Computed formation energy and band gap of selected crystals of space group R3m that contain selenium

This table gives formation energy and band gap for 10 crystals of space group R3m that contain selenium. None of these values are measured. They come from PBEsol calculations carried out in VASP 6.6.1.

| crystal | formation energy (eV/atom) | band gap (eV) |
|---|---|---|
| Hg7Se2S5 | -0.1765 | 0.0 |
| Ge4SeS7 | -0.2376 | 0.0 |
| Cd5Te3Se2 | -0.4347 | 0.2 |
| Cd2Hg3Se2S3 | -0.3468 | 0.0 |
| Ge3SnTe2Se2 | -0.2076 | 0.3 |
| Mg2Zn2Te3Se | -0.6245 | 0.6 |
| CuPtSeO | -0.1717 | 0.0 |
| Zn4Te3Se | -0.4473 | 0.6 |
| GeSn3Te3Se | -0.2563 | 0.0 |
| Ga4CdSb4Se | -0.2020 | 0.0 |

CuPtSeO has the highest formation energy in the table (-0.1717 eV/atom), and Mg2Zn2Te3Se the lowest (-0.6245 eV/atom). Crystals with a larger band gap mostly have a lower formation energy, though this is a tendency and not a strict rule.

Ge3SnTe2Se2 and Cd2Hg3Se2S3 go against this trend. Ge3SnTe2Se2 has the larger band gap of the two (0.3 eV against 0.0 eV), yet its formation energy (-0.2076 eV/atom) is higher than that of Cd2Hg3Se2S3 (-0.3468 eV/atom). Of the crystals in the table, 5 contain tellurium. Their mean formation energy is -0.3941 eV/atom, while the others average -0.2269 eV/atom.